# Calculated effective electron mass, band gap and volume per atom of crystals of space group Cm

For 9 crystals of space group Cm, the effective electron mass, band gap and volume per atom were calculated with r2SCAN using VASP, and the results are gathered in the following table. Unlike the other columns, the mean atomic mass is not calculated but simply follows from the formula of each crystal.

```
crystal,electron mass (mₑ),mean atomic mass (u),band gap (eV),volume per atom (Å³)
Sc2SiGeO7,2.16,27.5,5.02,12.041
Sc2AlInO6,0.53,32.8,4.16,11.591
Zn2Hg3Se2S3,0.06,98.7,0.38,24.521
Sc2Sn2Se5,0.86,80.2,0.73,26.245
ZnBeHgTe3,0.12,109.6,1.35,28.421
AlGa2In3As6,0.04,80.0,0.47,25.531
ZrSi2GeO8,0.60,29.0,4.42,10.437
AlGa5Sb4As2,0.04,84.4,0.38,26.837
AlGaIn4P6,0.12,61.8,1.43,23.815
```

The mean atomic mass and the band gap tend to run in opposite directions here: a higher mean atomic mass usually goes together with a smaller band gap. An exception can be seen in ZnBeHgTe3 compared with AlGa2In3As6, since ZnBeHgTe3 has a higher mean atomic mass (109.6 u as opposed to 80.0 u) but a larger band gap (1.35 eV as opposed to 0.47 eV). Averaging the band gap separately gives 4.53 eV for the 3 crystals that contain oxygen and 0.79 eV for the rest of the table.